For 18 single layers, we calculated the work function and density of states near the Fermi level with LDA in GPAW, and the results are gathered in the table below. The crystal structures used here had been relaxed beforehand with PBEsol.

```
crystal,work function (eV),DOS within 0.2 eV of the Fermi level (states/eV per atom)
ReMoSe4,4.545,0.429
NbTeSe,4.942,0.700
ZrHfTaSe6,5.225,0.331
ZrHfNb2Se8,5.260,0.443
ZrSe3,5.280,0.137
ZrSnTe4,5.292,0.341
LaLuTe6,5.329,0.251
ZrHfSn2Te8,5.405,0.353
TaSnSe4,5.503,0.430
Hf4MoSe10,5.605,0.453
TiSeS,5.729,0.244
TaSnS4,5.756,0.423
TiMoSe4,5.796,0.578
Ti2SeS3,5.829,0.191
HfMoSe4,5.870,0.536
ZrHfSn2Se8,6.024,0.233
TiSnSe2S2,6.029,0.162
NbSeS,6.030,0.782
```

The density of states near the Fermi level does not follow the work function in any clear way across this table.